This table contains calculated values of the maximum shift of a host atom and defect formation energy for 18 point defects in crystals that contain iron. The calculations were made with MACE-MPA-0 in MACE 0.3.16.

<table>
<tr><th>crystal</th><th>crystal structure</th><th>defect</th><th>max. shift of a host atom (Å)</th><th>defect formation energy (eV)</th></tr>
<tr><td>FeNi2Pd</td><td>P4/mmm</td><td>Ni-on-Fe antisite, cell of 32 atoms</td><td>0.01</td><td>0.33</td></tr>
<tr><td>FeCoNi</td><td>P3m1</td><td>Ni-on-Fe antisite, cell of 27 atoms</td><td>0.02</td><td>-0.21</td></tr>
<tr><td>Fe3CoB2</td><td>Fmm2</td><td>Fe-on-Co antisite, +1.6% biaxial strain in the (010) plane, cell of 24 atoms</td><td>0.02</td><td>0.03</td></tr>
<tr><td>Fe4CoNi3</td><td>Cmmm</td><td>Ni-on-Fe antisite, cell of 32 atoms</td><td>0.03</td><td>-0.15</td></tr>
<tr><td>FePt</td><td>P4/mmm</td><td>Fe-on-Pt antisite, cell of 32 atoms</td><td>0.04</td><td>1.13</td></tr>
<tr><td>V2MnFe</td><td>P4/mmm</td><td>Fe-on-V antisite, cell of 32 atoms</td><td>0.05</td><td>0.69</td></tr>
<tr><td>Fe2NiPt</td><td>Cmmm</td><td>Fe vacancy, cell of 31 atoms</td><td>0.06</td><td>1.44</td></tr>
<tr><td>Lu2Al3Fe</td><td>R-3m</td><td>Fe vacancy, cell of 23 atoms</td><td>0.08</td><td>1.02</td></tr>
<tr><td>FeNi3B4</td><td>Pm</td><td>Fe vacancy, cell of 31 atoms</td><td>0.11</td><td>1.48</td></tr>
<tr><td>FeSi</td><td>P2_13</td><td>Si-on-Fe antisite, cell of 32 atoms</td><td>0.19</td><td>0.50</td></tr>
<tr><td>KFe2As2</td><td>I4/mmm</td><td>As-on-Fe antisite, cell of 25 atoms</td><td>0.28</td><td>1.22</td></tr>
<tr><td>CrFeCoSi</td><td>F-43m</td><td>Cr vacancy, cell of 31 atoms</td><td>0.29</td><td>0.43</td></tr>
<tr><td>Al2FeB6</td><td>C2/m</td><td>B vacancy (site 2 of 3), cell of 26 atoms</td><td>0.30</td><td>1.16</td></tr>
<tr><td>FeHgPt2</td><td>P4/mmm</td><td>Hg vacancy, cell of 31 atoms</td><td>0.34</td><td>-0.16</td></tr>
<tr><td>BaHfFe2Si2</td><td>P4mm</td><td>Fe vacancy, cell of 23 atoms</td><td>0.36</td><td>1.23</td></tr>
<tr><td>BaAl9Fe2</td><td>P6/mmm</td><td>B interstitial, cell of 25 atoms</td><td>0.44</td><td>1.56</td></tr>
<tr><td>FeCuIr4Se8</td><td>F-43m</td><td>Se vacancy (next to 1 Cu and 3 Ir), cell of 27 atoms</td><td>0.72</td><td>2.60</td></tr>
<tr><td>Fe</td><td>fcc</td><td>Fe interstitial, cell of 28 atoms</td><td>0.92</td><td>4.13</td></tr>
</table>

The maximum shift of a host atom ranges from 0.01 Å for the Ni-on-Fe antisite in FeNi2Pd to 0.92 Å for the Fe interstitial in Fe. A tendency is seen for the maximum shift of a host atom to be larger in crystals whose defect formation energy is higher.

The Fe-on-Pt antisite in FePt does not follow this tendency. Compared with the Hg vacancy in FeHgPt2, it has the higher defect formation energy (1.13 eV against -0.16 eV), but the smaller maximum shift of a host atom (0.04 Å against 0.34 Å). The Fe vacancy in Fe2NiPt is also an exception. Although a higher defect formation energy is recorded for the Fe vacancy in Fe2NiPt than for the Cr vacancy in CrFeCoSi (1.44 eV vs. 0.43 eV), a smaller maximum shift of a host atom is obtained for it (0.06 Å vs. 0.29 Å). The mean maximum shift of a host atom is 0.05 Å for the 5 crystals that contain nickel and 0.31 Å for all others in the table. All defects are taken as neutral. Their energies are given for atoms exchanged with the pure elements.